Listed below are 13 point defects in crystals that contain sulfur together with their substitution energy and maximum gap near the Fermi level. These quantities were computed with r2SCAN+D3(BJ), and the calculations were run in GPAW 26.7.0.

```
crystal   crystal structure                      defect  substitution energy (eV)  max. gap near the Fermi level (eV)
Sn4Se5S3                 Cm  In-doped, cell of 24 atoms                       0.4                                 1.0
TiSn2S6               P-3m1  Zr-doped, cell of 36 atoms                      -3.2                                 0.7
SbSI                   Pnma  Te-doped, cell of 24 atoms                       1.7                                 1.1
Sb2S3                  C2/m  Mg-doped, cell of 30 atoms                      -1.6                                 1.1
MoSeS                 P-6m2  Nb-doped, cell of 24 atoms                      -1.0                                 0.7
BiSI                   Pnma  Hf-doped, cell of 24 atoms                      -1.5                                 2.0
ZrSnSeS3               P3m1   N-doped, cell of 24 atoms                       2.6                                 0.8
Ga2SeS                  R3m   I-doped, cell of 28 atoms                       2.0                                 1.6
BiSBr                  Pnma  Pb-doped, cell of 24 atoms                       0.9                                 2.2
ZrSnSe3S               P3m1  Al-doped, cell of 24 atoms                      -0.4                                 0.7
WSeS                  P-3m1  Br-doped, cell of 24 atoms                       1.5                                 0.4
GaS                    R-3m  Hg-doped, cell of 28 atoms                       1.9                                 1.7
HfSnS4                 P3m1  In-doped, cell of 24 atoms                       4.9                                 1.3
```

No evident connection between the maximum gap near the Fermi level and the substitution energy can be discerned in these data. Among the crystals in the table, Pb-doped BiSBr has the largest maximum gap near the Fermi level, at 2.2 eV, and Br-doped WSeS has the smallest maximum gap near the Fermi level, at 0.4 eV. The 6 crystals that contain selenium have a mean maximum gap near the Fermi level of 0.9 eV, while the remaining crystals have a mean of 1.4 eV.

The defects are neutral, and their energies correspond to the exchange of atoms with the elements in their pure form.